# Calculated c-axis thermal expansion coefficient at 300 K, heat capacity at 300 K, minimum optical phonon frequency and elastic constant C12 for crystals of three elements

The table contains 8 crystals of three elements together with their c-axis thermal expansion coefficient at 300 K, heat capacity at 300 K, minimum optical phonon frequency and elastic constant C12, which were calculated with PBEsol in Quantum ESPRESSO.

```
crystal   structure  c-axis thermal expansion coefficient at 300 K (×10⁻⁶/K)  isobaric heat capacity at 300 K (J/(K·mol of atoms))  min. optical phonon at Γ (cm⁻¹)  C12 (GPa)
ZrHfGe2      P4/mmm                                                      8.1                                                    24                               83     142.11
NaAlSi       P4/nmm                                                     24.5                                                    23                              109      50.29
NaLiSe       P4/nmm                                                     19.1                                                    24                              100       7.22
BaCu2Se2     I4/mmm                                                     14.6                                                    25                               56      27.22
LiBeSb       P4/nmm                                                     36.1                                                    23                               26       7.55
CaMg2Sb2      P-3m1                                                     18.2                                                    24                               78      29.47
CdHgO2         R-3m                                                      4.5                                                    21                               87      56.16
LaYO3         P-6m2                                                      5.7                                                    21                               99      89.84
```

Of all the crystals in the table, ZrHfGe2 had the highest elastic constant C12 (142.11 GPa), and NaLiSe had the lowest elastic constant C12 (7.22 GPa). Crystals with a larger c-axis thermal expansion coefficient at 300 K tended to have a lower elastic constant C12.

This did not hold for ZrHfGe2 and CdHgO2. The c-axis thermal expansion coefficient at 300 K of ZrHfGe2 was larger, 8.1 ×10⁻⁶/K against 4.5 ×10⁻⁶/K, yet its elastic constant C12 was higher, 142.11 GPa against 56.16 GPa. NaAlSi and BaCu2Se2 likewise went against the tendency. In our results NaAlSi showed the larger c-axis thermal expansion coefficient at 300 K (24.5 ×10⁻⁶/K versus 14.6 ×10⁻⁶/K) together with a higher elastic constant C12 (50.29 GPa versus 27.22 GPa).